### Table of longitudinal speed of sound and volume per atom for crystals of space group P4/mmm

Listed here are 15 crystals of space group P4/mmm with their longitudinal speed of sound and volume per atom. These are calculated values, obtained with MACE-MPA-0 in MACE, not measurements.

| crystal | longitudinal speed of sound (km/s) | volume per atom (Å³) |
|---|---|---|
| Ba2SrPbO | 3.385 | 32.1 |
| In2SbAs | 3.451 | 26.1 |
| Mg2AgAu | 3.512 | 18.2 |
| CsNb2BiO7 | 4.549 | 16.3 |
| HfZn5Ni | 4.340 | 16.0 |
| Nb2CoCu | 5.078 | 14.8 |
| Sr3Zr2RuO9 | 6.920 | 14.1 |
| Fe2PdRh | 5.090 | 13.8 |
| TaCo2Ag | 5.068 | 13.7 |
| Ba2AlSbO6 | 6.240 | 13.4 |
| Al4CoNi2Pt | 5.875 | 12.5 |
| FeCu | 5.162 | 12.0 |
| MnNi6Pt | 5.490 | 11.8 |
| GaFe3Co4 | 6.439 | 11.8 |
| CoRuSi2 | 7.028 | 11.6 |

The largest volume per atom in the table belongs to Ba2SrPbO (32.1 Å³). The smallest volume per atom belongs to CoRuSi2 (11.6 Å³). As a rule, crystals with a larger volume per atom have a lower longitudinal speed of sound, though the tendency is not strict. Sr3Zr2RuO9 and FeCu show an exception. The volume per atom is larger for Sr3Zr2RuO9 (14.1 Å³, against 12.0 Å³ for FeCu), yet the longitudinal speed of sound of Sr3Zr2RuO9 is higher: 6.920 km/s against 5.162 km/s.